**Net spin moment per atom, density of states near the Fermi level and work function of films that contain silver**

The values below are calculated, not measured. They give the net spin moment per atom, density of states near the Fermi level and work function of 6 films that contain silver, from PBE runs in SIESTA 5.4.2. The crystal structures were relaxed beforehand with PBEsol.

```
crystal,crystal structure,film,net moment per atom (μB),DOS within 0.2 eV of the Fermi level (states/eV per atom),work function (eV)
Ta5Co9Ag6(0001),–,"10 Å, Ag at the surface",0.10,0.7,4.94
CoNiAg4Sn2(100),–,"9 Å, Co at the surface",0.17,0.8,4.38
TiAg2Au(110),P4/mmm,7.1 Å,0.32,0.8,4.25
CoAg(11-20),WC type,8.0 Å,0.85,1.0,3.96
CoAgIr(100),Imm2,5.4 Å,1.02,1.1,4.01
NiAg(110),CsCl type,17.0 Å,0.16,1.3,4.53
```

The net spin moment per atom is largest for CoAgIr(100) (1.02 μB) and smallest for Ta5Co9Ag6(0001) (0.10 μB). As a rule, the work function is smaller where the net spin moment per atom is larger. The rule does not always hold. Compare CoAgIr(100) and CoAg(11-20): net spin moment per atom 1.02 μB and 0.85 μB, work function 4.01 eV and 3.96 eV. Here the crystal with the larger net spin moment per atom has the larger work function, against the trend.